Values of Poisson's ratio, transverse speed of sound and density were computed with PET-MAD-S 1.6 in UPET for 6 crystals of space group P-3m1. They are listed below.

| crystal | Poisson's ratio | transverse speed of sound (km/s) | density (g/cm³) |
|---|---|---|---|
| Hf2TiSi3 | 0.3333 | 2.5 | 7.6 |
| ZnSn2Te3 | 0.3387 | 1.5 | 6.5 |
| Sc2AlRu3 | 0.3171 | 2.9 | 7.6 |
| Ta3WC2 | 0.2923 | 2.9 | 15.5 |
| NbMoN2 | 0.2345 | 4.7 | 8.6 |
| NbMo3N4 | 0.2516 | 4.5 | 8.9 |

The Poisson's ratio and the transverse speed of sound tend to change in opposite directions: crystals with a higher Poisson's ratio mostly have a lower transverse speed of sound. Of all crystals in the table, ZnSn2Te3 has the highest Poisson's ratio, at 0.3387. NbMoN2 has the lowest, at 0.2345.